I calculated the formation energy and lattice parameter a of 7 crystals of space group Pc that contain nitrogen with PET-OMAD-S in UPET. The results are in the table.

```
crystal    formation energy (eV/atom)  a (Å)
TaNbN2                          -1.29   4.07
MgZnSi2N4                       -1.12   5.01
Mg2SiGeN4                       -1.00   5.09
Zn2SiGeN4                       -0.63   5.11
Zn2SiSnN4                       -0.46   5.26
Mg2GeSnN4                       -0.57   5.34
Ta2PN2Cl                        -0.86   5.90
```

On the whole, the formation energy is higher where the lattice parameter a is larger. Not every pair follows the tendency. Ta2PN2Cl has a larger lattice parameter a than Zn2SiSnN4 (5.90 Å against 5.26 Å), yet its formation energy of -0.86 eV/atom is lower than the -0.46 eV/atom of Zn2SiSnN4. For Mg2SiGeN4 and Zn2SiGeN4, the lattice parameter a hardly differs (5.09 Å, 5.11 Å), while the formation energy does (-1.00 eV/atom, -0.63 eV/atom). Calculations of this kind do not show whether all of these crystals can be made, and some of them exist only on paper.